### Crystals that contain germanium: shear modulus and elastic constant C44

For 15 crystals that contain germanium, the table gives the shear modulus and elastic constant C44 as calculated with PET-OMAD-S in UPET.

```
crystal                shear modulus (GPa)  C44 (GPa)
Si7GeC8 (F-43m)                      169.4        218
MgGeO2 (R-3m)                        108.0        109
Zn2GeSnO6 (R3)                        85.6         78
GeSn4C3 (P-43m)                       52.5         67
Si9Ge (I-4m2)                         49.4         61
Li2AgGe (Heusler)                     18.5         53
Mg2Ge (antifluorite)                  35.3         35
CaGaGeH (P3m1)                        33.4         34
MgCdGe (half-Heusler)                 23.9         26
ZnGeO3 (R-3)                          53.4         24
Si2Ge3Sn3 (P3m1)                      27.3         23
MoGeC2 (P3m1)                         43.2         16
NaGe2 (CdI2 type)                     15.4         10
GeSnPb4 (P3m1)                        10.1         10
Ge4PbTe2Se3 (R3m)                     11.5          9
```

Si7GeC8 has the highest shear modulus in the table, 169.4 GPa, and GeSnPb4 the lowest, 10.1 GPa. A higher shear modulus mostly goes with a higher elastic constant C44 in this table.

Against this tendency, MoGeC2 has a higher shear modulus than Li2AgGe (43.2 GPa against 18.5 GPa) and still a lower elastic constant C44 (16 GPa against 53 GPa). Compare ZnGeO3 and Mg2Ge as well. The shear modulus of ZnGeO3 (53.4 GPa) is higher than that of Mg2Ge (35.3 GPa), while the elastic constant C44 of ZnGeO3 is lower, with 24 GPa against 35 GPa.